## Density of states near the Fermi level, density, formation energy and volume per atom of crystals that contain nitrogen

The table below lists the density of states near the Fermi level, density, formation energy and volume per atom of 9 crystals that contain nitrogen. I calculated all values with PBE+D3(BJ) in VASP 6.6.1.

| crystal | DOS within 0.2 eV of the Fermi level (states/eV per atom) | density (g/cm³) | formation energy (eV/atom) | volume per atom (Å³) |
|---|---|---|---|---|
| Ga2B3PN4 (R3m) | 0.15 | 4.7 | -0.558 | 9.13 |
| TiSiN2F2 (Cmmm) | 0.41 | 3.6 | -1.597 | 10.97 |
| WMoN2Cl2 (P-6m2) | 0.71 | 7.7 | 0.098 | 13.60 |
| WMoI2N2 (P-6m2) | 0.43 | 9.8 | 0.421 | 15.86 |
| AuBiNF (P3m1) | 0.43 | 9.7 | 0.135 | 18.70 |
| GaInAsN (R3m) | 0.10 | 5.9 | -0.093 | 19.11 |
| AlInSbN (Pm) | 0.29 | 5.8 | -0.135 | 19.80 |
| Al4As2PN (Pmm2) | 0.20 | 3.2 | 0.075 | 19.94 |
| AlInSbN (R3m) | 0.22 | 5.4 | 0.011 | 21.52 |

No crystal in the table has a formation energy above that of WMoI2N2 (0.421 eV/atom) or below that of TiSiN2F2 (-1.597 eV/atom). On the whole, density rises with formation energy in this table, though not in every case. Not every pair fits. The density of Al4As2PN is lower than that of AlInSbN (Pm) (3.2 g/cm³ against 5.8 g/cm³), although the formation energy of Al4As2PN is higher (0.075 eV/atom against -0.135 eV/atom).